Calculated elastic constant C44, elastic constant C11 and lattice parameter a of crystals with the bcc structure

13 crystals with the bcc structure are listed below with their elastic constant C44, elastic constant C11 and lattice parameter a. All values were calculated with SevenNet-0 in SevenNet.

```
crystal  C44 (GPa)  C11 (GPa)   a (Å)
Fe          110.10        121  2.8457
Mn           81.90        209  2.8043
Ag           36.13         82  3.3082
W            22.75        367  3.1901
Au           22.11        114  3.3183
Ti           13.40         97  3.2520
Sb           12.77         54  3.7841
Sc           12.44         39  3.6756
Ca           11.92         15  4.3641
Li            9.58         20  3.4282
K             7.58          2  5.3309
Ta            6.44        227  3.3204
Mo            5.19        321  3.1673
```

In most cases, the lattice parameter a is smaller where the elastic constant C11 is higher. Compare W and Mn: elastic constant C11 367 GPa against 209 GPa, lattice parameter a 3.1901 Å against 2.8043 Å. Despite the higher elastic constant C11, W has the larger lattice parameter a. K has the largest lattice parameter a in the table (5.3309 Å), and Mn has the smallest lattice parameter a (2.8043 Å).